Data on volume per atom and formation energy for crystals that contain hafnium

Using Quantum ESPRESSO with rev-vdW-DF2, we calculated the volume per atom and formation energy of 8 crystals that contain hafnium, and the results are collected in the table.

| crystal | structure | volume per atom (Å³) | formation energy (eV/atom) |
|---|---|---|---|
| HfSi4Ge4C | R3m | 19.460 | 0.28 |
| Hf3Ge2Pb3C4 | P3m1 | 20.109 | 0.51 |
| HfW3Te2Se6 | P-6m2 | 22.795 | −0.53 |
| HfCl3 | P-31m | 23.593 | −1.82 |
| HfPtSe4 | C2/m | 23.680 | −0.80 |
| HfPtTe2S2 | Pm | 24.241 | −0.76 |
| Hf2TeSeS2 | Cm | 24.974 | −1.39 |
| ZrHfTe2Se2 | P2/m | 27.913 | −1.10 |

Formation energy and volume per atom tend to move in opposite directions here: where the formation energy is higher, the volume per atom is usually smaller. HfPtTe2S2 and HfCl3 run against this tendency: HfPtTe2S2 has the higher formation energy of the two (−0.76 eV/atom against −1.82 eV/atom), yet its volume per atom is larger (24.241 Å³ against 23.593 Å³). Hf3Ge2Pb3C4 has the highest formation energy in the table, at 0.51 eV/atom, and HfCl3 the lowest, at −1.82 eV/atom.